We computed density of states at the Fermi level and net spin moment per atom with PBE in VASP for 10 crystals of four elements, and the table gives the results.

| crystal | structure | DOS at the Fermi level (states/eV per atom) | net moment per atom (μB) |
|---|---|---|---|
| ZrMnAlCo | F-43m | 1.3 | 0.24 |
| ZnFeCoSi | F-43m | 1.2 | 0.91 |
| Ti3Co3SiGe2 | P-62m | 0.9 | 0.08 |
| Ti2GaCuO6 | P4/mmm | 0.6 | 0.03 |
| InTlCo2Cu2 | P-6m2 | 0.6 | 0.39 |
| AlInCo2Cu2 | P-6m2 | 0.5 | 0.32 |
| TiMn2BiO6 | R3 | 0.5 | 0.10 |
| TiTaMn2O6 | R3 | 0.5 | 0.10 |
| LaY2TiO6 | P3m1 | 0.3 | 0.10 |
| Ba2ZrMnO6 | P4/mmm | 0.1 | 0.30 |

In this table, the net spin moment per atom and the density of states at the Fermi level show no clear relation to each other.